## Bulk modulus and band gap of crystals of three elements

The table holds calculated bulk modulus and band gap for 9 crystals of three elements. The method was PBEsol, and the program was the unnamed code. The mean atomic mass was worked out from the formula. It is not a result of the calculations.

\begin{tabular}{lrrrr}
\hline
crystal & structure & bulk modulus (GPa) & band gap (eV) & mean atomic mass (u) \\
\hline
ZnSnSb2 & P-4m2 & 48 & 0.00 & 107 \\
K2PtBr6 & Fm-3m & 15 & 0.99 & 84 \\
CsPbF3 & cubic perovskite & 44 & 2.62 & 79 \\
CsCdF3 & cubic perovskite & 62 & 3.23 & 60 \\
CaWO4 & I4\_1/a & 81 & 4.09 & 48 \\
LiGeN & P6\_3mc & 72 & 1.47 & 31 \\
MgZnO2 & R-3m & 172 & 2.58 & 30 \\
ScOF & P4/nmm & 159 & 4.43 & 27 \\
K2SO4 & Pnma & 30 & 5.42 & 25 \\
\hline
\end{tabular}

Of all the crystals, K2SO4 has the largest band gap. It is 5.42 eV. At the other end stands ZnSnSb2, with 0.00 eV. There is a trend. A larger band gap tends to go with a lower mean atomic mass.

Not every pair follows the trend. Take CsPbF3 and LiGeN, with a band gap of 2.62 eV and 1.47 eV. The mean atomic mass values are 79 u and 31 u. So the mean atomic mass of CsPbF3 is higher, against the trend. CsCdF3 and MgZnO2 give a second exception. CsCdF3 has the larger band gap, 3.23 eV against 2.58 eV. Yet its mean atomic mass is higher, at 60 u against 30 u for MgZnO2. The mean band gap is 4.13 eV for the 4 crystals that contain oxygen. For the others it is 1.66 eV.